# Results for films with (001) faces that contain nitrogen: mean nearest-neighbour distance, work function, surface energy and density of states near the Fermi level

In this round I calculated mean nearest-neighbour distance, work function, surface energy and density of states near the Fermi level for 8 films with (001) faces that contain nitrogen using CP2K 2026.2 with PBE, and I list the values here.

```
crystal        crystal structure    film  mean nearest-neighbour distance (Å)  work function (eV)  surface energy (J/m²)  DOS within 0.2 eV of the Fermi level (states/eV per atom)
TaNb2CN2(001)               Immm  14.0 Å                                2.154               3.298                  1.684                                                      0.484
HfTi2N3(001)                Immm  13.7 Å                                2.119               3.186                  2.638                                                      0.394
Ti2NbCN2(001)               Immm   9.1 Å                                2.099               3.021                  2.379                                                      0.453
TiN(001)               rock salt  10.4 Å                                2.079               2.920                  1.295                                                      0.427
Ti2N(001)                 rutile   6.0 Å                                1.983               2.880                  2.662                                                      1.013
Zr3CN2(001)               I4/mmm   6.9 Å                                2.259               2.429                  1.216                                                      0.253
Zr2HfCN2(001)               Immm   9.8 Å                                2.226               2.410                  2.276                                                      0.358
HfN(001)               rock salt   9.0 Å                                2.194               2.050                  1.671                                                      0.437
```

- Zr3CN2(001) comes out with the largest mean nearest-neighbour distance in the table, 2.259 Å, while the smallest mean nearest-neighbour distance, 1.983 Å, belongs to Ti2N(001).
- As far as I can see, the mean nearest-neighbour distance tends to run against the density of states near the Fermi level: where the density of states near the Fermi level is higher, the mean nearest-neighbour distance is usually smaller.
- The trend does not hold for TaNb2CN2(001) and TiN(001). Although the density of states near the Fermi level of TaNb2CN2(001) is higher (0.484 states/eV per atom compared with 0.427 states/eV per atom), its mean nearest-neighbour distance of 2.154 Å is larger than the 2.079 Å of TiN(001).